# Results for crystals of space group Cm: shear modulus and mean nearest-neighbour distance

Calculated shear modulus and mean nearest-neighbour distance for 10 crystals of space group Cm are tabulated here. Method: r2SCAN, program: the unnamed code. Unlike the other columns, the mean atomic mass needs no calculation: the formula fixes it.

```
crystal       mean atomic mass (u)  shear modulus (GPa)  mean nearest-neighbour distance (Å)
Hg4SeS3                        122                 13.9                                 2.57
GeSn2Te3Se                     110                 15.3                                 2.85
In4SbAsP2                       90                 28.6                                 2.60
Al3In3SbAs4P                    73                 34.8                                 2.49
Al6SbAs4P                       51                 42.4                                 2.44
Al4SbAsP2                       46                 44.0                                 2.42
Al5Ga3As4N4                     44                 45.9                                 1.97
Ga4SbAsP2                       67                 47.4                                 2.41
SiGe                            50                 63.1                                 2.38
B4SbAsP2                        38                133.2                                 2.01
```

Where the mean nearest-neighbour distance is larger, the shear modulus is lower in most cases. SiGe and Al5Ga3As4N4 run against this: SiGe has the larger mean nearest-neighbour distance (2.38 Å against 1.97 Å), yet its shear modulus is higher, 63.1 GPa against 45.9 GPa. Along B4SbAsP2 133.2 GPa, Al4SbAsP2 44.0 GPa, Ga4SbAsP2 47.4 GPa, In4SbAsP2 28.6 GPa, one element moves down its group, but the shear modulus neither rises nor falls all the way.